Table of maximum zone-centre phonon frequency without LO shift, density, mean nearest-neighbour distance and minimum optical phonon frequency for crystals of four elements

Maximum zone-centre phonon frequency without LO shift, density, mean nearest-neighbour distance and minimum optical phonon frequency of 17 crystals of four elements, from r2SCAN calculations in the unnamed plane-wave code.

| crystal | max. phonon at Γ, no LO shift (cm⁻¹) | density (g/cm³) | mean nearest-neighbour distance (Å) | min. optical phonon at Γ (cm⁻¹) |
|---|---|---|---|---|
| Cs2AlCuBr6 (Fm-3m) | 243.9 | 4.7 | 2.8048 | −39 |
| BaAgSeF (P4/nmm) | 267.6 | 6.3 | 2.7120 | 49 |
| AlGa2In2Sb5 (R3m) | 316.7 | 5.3 | 2.7055 | 29 |
| Mg2Cd2Te3Se (C2) | 273.7 | 4.7 | 2.6908 | 45 |
| AlIn5Sb3As3 (P3m1) | 345.3 | 5.4 | 2.6696 | 25 |
| LiAlCd2Se4 (I-42m) | 354.4 | 4.6 | 2.4838 | 56 |
| Zn2GaAgSe4 (I-42m) | 249.4 | 5.5 | 2.4545 | 46 |
| KMg2GaS4 (I-42m) | 360.0 | 2.6 | 2.4210 | 100 |
| MgZn5Se2S4 (P3m1) | 373.5 | 4.2 | 2.3579 | 34 |
| KAs4IO6 (P6/mmm) | 784.3 | 4.1 | 2.0742 | 41 |
| SrGe2PbO6 (P4/mmm) | 692.7 | 8.0 | 2.0640 | 60 |
| LiGe2BiO6 (P4/mmm) | 881.5 | 7.2 | 2.0092 | −220 |
| ZrHf2TiO8 (C222) | 836.0 | 6.4 | 2.0074 | 99 |
| La2CdSiO6 (R-3) | 733.4 | 6.9 | 1.9675 | 89 |
| AlGa2InO6 (P-3m1) | 703.8 | 5.9 | 1.9569 | 101 |
| SiGe2SnO8 (Pmmm) | 917.9 | 6.0 | 1.8631 | 112 |
| Y2CN2O2 (P-3m1) | 2136.0 | 4.3 | 1.7972 | 121 |

The highest density belongs to SrGe2PbO6 at 8.0 g/cm³, the lowest density to KMg2GaS4 at 2.6 g/cm³. Here, knowing density says little about mean nearest-neighbour distance. Density hardly separates BaAgSeF and ZrHf2TiO8 (6.3 g/cm³, 6.4 g/cm³), but mean nearest-neighbour distance does (2.7120 Å, 2.0074 Å). 3 crystals contain germanium. Their mean density is 7.1 g/cm³, that of the others 5.1 g/cm³. Any negative frequency in the table represents an imaginary phonon mode, meaning that the structure cannot be stable in this form.